### Calculated ionisation energy and minimum direct gap of films with (100) faces that contain oxygen

This page gives calculated ionisation energy and minimum direct gap for 10 films with (100) faces that contain oxygen. The calculations were done in VASP at the PBEsol level. All geometries were relaxed with PBE beforehand.

| crystal | crystal structure | film | ionisation energy (eV) | minimum direct gap (eV) |
|---|---|---|---|---|
| Lu2Si3N4O3(100) | P-42_1m | 11.4 Å | 4.8 | 1.409 |
| SiGeO4(100) | Cmmm | 12.3 Å | 8.1 | 2.415 |
| TiSiO4(100) | Cmmm | 9.4 Å | 7.5 | 0.594 |
| Al2O3(100) | C2/m | 11.6 Å | 7.0 | 4.287 |
| AlGaO3(100) | C2/m | 11.9 Å | 7.2 | 3.041 |
| Sr2MgB2O6(100) | C2/m | 12.0 Å | 4.4 | 3.364 |
| TiO2(100) | I4_1/amd | 5.7 Å | 6.9 | 2.527 |
| SnO2(100) | rutile | 9.7 Å | 8.0 | 1.411 |
| HfSnO4(100) | P-42_1m | 9.7 Å | 7.9 | 2.298 |
| BaSn2PbO6(100) | I-42m | 8.8 Å | 5.8 | 1.218 |

We see no clear connection between the minimum direct gap and the ionisation energy here. The 3 crystals that contain silicon have a mean minimum direct gap of 1.473 eV, the others one of 2.592 eV. Of all crystals in the table, Al2O3(100) has the largest minimum direct gap (4.287 eV) and TiSiO4(100) the smallest minimum direct gap (0.594 eV).